For 9 crystals of two elements, the density of states near the Fermi level and volume per atom were computed at the r2SCAN level with VASP. The table gives the results.

| crystal | structure | DOS within 0.2 eV of the Fermi level (states/eV per atom) | volume per atom (Å³) |
|---|---|---|---|
| Ac3Si | P6_3/mmc | 0.90 | 34.47 |
| InBi | rock salt | 0.62 | 30.65 |
| TeS3 | R-3c | 0.57 | 21.59 |
| Hf3Pt | P6_3/mmc | 0.90 | 19.56 |
| Ta3Sn | Cu3Au type | 0.91 | 18.68 |
| Al3Rh5 | Cmmm | 0.53 | 13.53 |
| CoP | Pnma | 0.50 | 11.23 |
| ReB2 | P6_3/mmc | 0.19 | 9.11 |
| NiH | rock salt | 0.38 | 6.24 |

Crystals with a higher density of states near the Fermi level mostly have a larger volume per atom as well. An exception appears between Ta3Sn (density of states near the Fermi level 0.91 states/eV per atom, volume per atom 18.68 Å³) and InBi (density of states near the Fermi level 0.62 states/eV per atom, volume per atom 30.65 Å³). The density of states near the Fermi level is higher for Ta3Sn, but its volume per atom is smaller. The density of states near the Fermi level barely separates Ac3Si (0.90 states/eV per atom) from Ta3Sn (0.91 states/eV per atom), while the volume per atom does: 34.47 Å³ against 18.68 Å³.